### Crystals of three elements: mean nearest-neighbour distance and band gap

Calculations with PW91 in Quantum ESPRESSO provided the mean nearest-neighbour distance and band gap of 8 crystals of three elements, which are summarized in the table below.

```
crystal         structure  mean nearest-neighbour distance (Å)  band gap (eV)
TaW2Mo             P4/mmm                               2.7753          0.000
NaTaO3   cubic perovskite                               2.1478          2.351
LiTaO3   cubic perovskite                               2.1375          2.409
KTaO3    cubic perovskite                               2.1734          2.185
AlInAs2             P-4m2                               2.5372          0.484
Ti4C3N              Pm-3m                               2.1545          0.000
W2Si3Ge              Amm2                               2.6271          0.000
Ga2AsP              P-4m2                               2.4204          0.773
```

For LiTaO3 2.409 eV, NaTaO3 2.351 eV, KTaO3 2.185 eV, where a single element is exchanged for heavier members of its group, each step lowers the band gap. There is a general tendency for the band gap to be smaller in crystals whose mean nearest-neighbour distance is larger. Against this trend, AlInAs2 has a larger mean nearest-neighbour distance than Ti4C3N (2.5372 Å versus 2.1545 Å), and still the band gap of AlInAs2 is larger: 0.484 eV against 0.000 eV.